Table of crystals that contain rubidium with band gaps

The numbers below are calculated, not measured: band gaps for 12 crystals that contain rubidium, obtained with PBEsol in FLEUR MaX-R8.1. Before these calculations, the structures had been relaxed with a different method, r2SCAN. Unlike the other columns, the mean atomic mass is simply worked out from the formula.

```
crystal	band gap (eV)	mean atomic mass (u)
RbFeCl3 (P6_3/mmc)	0.00	49.5
RbZn4As3 (P4/mmm)	0.00	71.5
RbBi2 (cubic Laves)	0.00	167.8
RbCu4S3 (P4/mmm)	0.00	54.5
Rb5Sr2Bi3 (I4/mmm)	0.00	123.0
RbTaN2 (R-3m)	0.93	73.6
Rb2Pt3Se4 (Fmmm)	0.97	119.1
Rb2AgSbCl6 (Fm-3m)	1.16	61.3
Rb2PbCl6 (Fm-3m)	1.19	65.6
Rb2Pt3S4 (Fmmm)	1.32	98.3
CsRbLiInCl6 (R3m)	3.26	55.3
RbCl (rock salt)	4.81	60.5
```

For these crystals, knowing the mean atomic mass doesn't tell you much about the band gap. The mean band gap is 2.08 eV for the 5 crystals that contain chlorine and 0.46 eV for all the others.